Here are 7 crystals that contain aluminium. The columns show Young's modulus and volume per atom. These are calculated values. The method is r2SCAN, and the program is VASP.

| crystal | structure | Young's modulus (GPa) | volume per atom (Å³) |
|---|---|---|---|
| HfAl | P4/mmm | 176.3 | 18.54 |
| YAl | CsCl type | 98.4 | 23.35 |
| Al4SbAs3 | P-43m | 103.5 | 24.44 |
| Al3GaSb4 | P-43m | 81.8 | 29.39 |
| AlGaInSb3 | P6_3mc | 70.7 | 31.17 |
| AlGaIn2Sb4 | Pmm2 | 68.5 | 32.08 |
| AlGa2In3Sb6 | P31m | 66.7 | 32.09 |

Among these crystals, AlGa2In3Sb6 has the largest volume per atom. HfAl has the smallest one. The volume per atom and the Young's modulus tend to move in opposite directions. A larger volume per atom usually comes with a lower Young's modulus.

An exception is Al4SbAs3 compared with YAl. Its volume per atom is larger: 24.44 Å³ versus 23.35 Å³. Its Young's modulus is higher: 103.5 GPa versus 98.4 GPa. 4 of the crystals contain gallium. Their mean volume per atom is 31.18 Å³. For the others it is 22.11 Å³.